## Results for crystals that contain magnesium: mean nearest-neighbour distance and formation energy

Scope: 8 crystals that contain magnesium. Quantities: mean nearest-neighbour distance and formation energy. Method: MACE-MPA-0, run in MACE 0.3.16. No calculation is needed for the mean atomic mass, which follows from the formula.

| crystal | structure | mean nearest-neighbour distance (Å) | mean atomic mass (u) | formation energy (eV/atom) |
|---|---|---|---|---|
| MgHfAl2O6 | P-3m1 | 1.91 | 35 | -3.094 |
| CaMgTi2O6 | I-42m | 2.03 | 26 | -3.073 |
| MgSn2O4 | Imma | 2.11 | 47 | -1.897 |
| MgZnAs2O7 | C2 | 1.78 | 32 | -1.729 |
| Mg5MnTe4Se2 | Cm | 2.66 | 70 | -0.894 |
| MgZn2Hg2S5 | Imm2 | 2.42 | 72 | -0.648 |
| CaMgZnN2 | P2/c | 2.18 | 32 | -0.636 |
| Mg2Ge2Te3Se3 | Cm | 2.65 | 81 | -0.426 |

Crystals with a larger mean nearest-neighbour distance mostly have a higher formation energy as well. Compare CaMgTi2O6 and MgZnAs2O7. The mean nearest-neighbour distance is 2.03 Å for CaMgTi2O6 and 1.78 Å for MgZnAs2O7, and the formation energy is -3.073 eV/atom for CaMgTi2O6 and -1.729 eV/atom for MgZnAs2O7. The crystal with the larger mean nearest-neighbour distance thus has the lower formation energy, against the tendency. The formation energy ranges from -3.094 eV/atom for MgHfAl2O6 to -0.426 eV/atom for Mg2Ge2Te3Se3. Whether all listed crystals can be made is not established by these calculations. Some are known only on paper.